Computed volume per atom and density for crystals of space group P-6m2 that contain tungsten

Using PBE as implemented in the unnamed plane-wave code, we obtain the volume per atom and density of 13 crystals of space group P-6m2 that contain tungsten, shown in the table. Unlike the other columns, the mean atomic mass comes directly from the formula rather than from the calculations.

| crystal | volume per atom (Å³) | density (g/cm³) | mean atomic mass (u) |
|---|---|---|---|
| W5C | 14.6 | 17.65 | 155 |
| Ti2W | 16.8 | 9.22 | 93 |
| WC | 10.5 | 15.45 | 98 |
| K3RuW | 42.2 | 3.17 | 80 |
| TiWN | 13.9 | 9.81 | 82 |
| WH3Cl4 | 19.3 | 3.53 | 41 |
| W2Cl3 | 30.7 | 5.12 | 95 |
| TiW4 | 16.6 | 15.71 | 157 |
| CuWN2 | 12.7 | 9.01 | 69 |
| Co2W3 | 14.1 | 15.72 | 134 |
| ZrWN2 | 11.2 | 11.18 | 76 |
| WC4 | 10.2 | 7.54 | 46 |
| TiW2N3 | 10.1 | 12.50 | 76 |

The highest density belongs to W5C, with 17.65 g/cm³. At the other end, the density of K3RuW is lowest, with 3.17 g/cm³. In most cases, the crystal with the higher density also has the higher mean atomic mass. ZrWN2 departs from this trend: its density is higher than that of W2Cl3 (11.18 g/cm³ against 5.12 g/cm³), yet its mean atomic mass is lower (76 u against 95 u). Density is the mean atomic mass over the volume per atom. For W2Cl3, the volume per atom of 30.7 Å³, against 11.2 Å³ for ZrWN2, outweighs the heavier atoms, so W2Cl3 is the less dense crystal. CuWN2 also departs from the trend. It has the higher density (9.01 g/cm³ against 3.17 g/cm³ for K3RuW), yet its mean atomic mass is lower (69 u against 80 u). CuWN2 has the lighter atoms, yet K3RuW has the lower density. This follows from the volumes per atom, 42.2 Å³ for K3RuW and 12.7 Å³ for CuWN2: dividing mass by volume per atom gives the lower density for K3RuW. WC and TiW4 have nearly the same density (15.45 g/cm³ and 15.71 g/cm³), but their mean atomic mass differs clearly (98 u against 157 u).